Crystals of space group I-43m: net spin moment per atom, lattice parameter a and formation energy

For 12 crystals of space group I-43m, net spin moment per atom, lattice parameter a and formation energy were calculated with PBE using VASP and are tabulated below. Unlike the other columns, the mean atomic mass is taken from the formula.

| crystal | net moment per atom (μB) | mean atomic mass (u) | a (Å) | formation energy (eV/atom) |
|---|---|---|---|---|
| Na3Mn4Ge4 | 0.98 | 52.7 | 7.576 | −0.001 |
| Sr3Mn4Al4 | 0.93 | 53.7 | 7.914 | 0.010 |
| Mg5Mn12Ga12 | 1.28 | 55.8 | 9.623 | −0.014 |
| Ca3Ga4Ni4 | 0.00 | 57.6 | 7.392 | −0.489 |
| La6Fe6P17 | 0.17 | 58.5 | 10.239 | −0.775 |
| YMn16Ga12 | 1.69 | 62.2 | 9.482 | 0.035 |
| Sr3Ga4Ni4 | 0.00 | 70.6 | 7.589 | −0.408 |
| Ba3Ga4Ni4 | 0.00 | 84.2 | 7.773 | −0.322 |
| Zn9Fe2Hg2 | 0.30 | 84.7 | 9.295 | 0.117 |
| La6Ni6As17 | 0.00 | 84.8 | 10.657 | −0.772 |
| Al5Co12Re12 | 0.28 | 106.1 | 9.214 | 0.002 |
| La3V4Ir4 | 0.00 | 126.3 | 7.732 | −0.374 |

Averaged over the 4 crystals that contain manganese, the net spin moment per atom is 1.22 μB. Over the others it is 0.09 μB. Crystals with a higher formation energy mostly have a larger net spin moment per atom. The trend does not hold for Sr3Ga4Ni4 and La6Fe6P17. Sr3Ga4Ni4 has the higher formation energy, −0.408 eV/atom against −0.775 eV/atom, but its net spin moment per atom is smaller, 0.00 μB against 0.17 μB.